This entry records ionisation energy, electron affinity and surface energy for 6 films with (100) faces. None of the values are measured: each comes from an LDA calculation in GPAW.

```
crystal        crystal structure    film  ionisation energy (eV)  electron affinity (eV)  surface energy (J/m²)
BeGaAgS3(100)                P-1   9.7 Å                   5.969                    5.37                    1.0
InHO2(100)                Pmn2_1   6.5 Å                   7.031                    5.16                    1.4
MgGeN2(100)               Pna2_1   5.5 Å                   5.191                    3.64                    1.9
K2NiAs2(100)                Cmcm   6.4 Å                   2.040                    1.92                    0.3
In3As2P(100)                  C2  18.9 Å                   5.088                    4.61                    0.7
B3PN2(100)                  Imm2   4.1 Å                   6.089                    6.02                    1.9
```

For ionisation energy, the extremes are InHO2(100) at 7.031 eV and K2NiAs2(100) at 2.040 eV, the former being the highest and the latter the lowest in the set. Taken across the table, the crystals with the higher ionisation energy mostly show the larger electron affinity too. It does not hold for InHO2(100) against BeGaAgS3(100): ionisation energy 7.031 eV against 5.969 eV, but electron affinity 5.16 eV against 5.37 eV, so the electron affinity of InHO2(100) is smaller.